The minimum direct gap and ionisation energy shown here were obtained from HSE06 calculations in VASP 6.6.1 for 16 single layers that contain iodine. The crystal structures used here had been relaxed beforehand with PBEsol.

| crystal | minimum direct gap (eV) | ionisation energy (eV) |
|---|---|---|
| CaI2 | 5.68 | 7.350 |
| Li4I2O | 5.65 | 6.694 |
| MgI2 | 5.13 | 7.038 |
| CuI | 3.37 | 5.534 |
| MgGeI4 | 3.30 | 6.224 |
| BiSbI6 | 3.10 | 6.651 |
| ScSbI6 | 3.09 | 6.509 |
| SnI2 | 3.06 | 6.225 |
| HgI2 | 2.89 | 6.824 |
| SbAsI6 | 2.81 | 6.454 |
| HgGeI4 | 2.34 | 6.291 |
| CuTe2I | 2.06 | 5.822 |
| NbI2O | 1.97 | 5.914 |
| Bi2PICl2 | 1.94 | 5.556 |
| Sb2PICl2 | 1.65 | 5.404 |
| NbSI2 | 1.30 | 5.866 |

- I found that a larger minimum direct gap usually went together with a higher ionisation energy.
- The trend was broken by CuI and HgGeI4: although the minimum direct gap of CuI (3.37 eV) was larger than that of HgGeI4 (2.34 eV), its ionisation energy (5.534 eV) was lower than that of HgGeI4 (6.291 eV).
- The largest minimum direct gap in the table was found for CaI2, at 5.68 eV, while the smallest minimum direct gap was that of NbSI2, at 1.30 eV.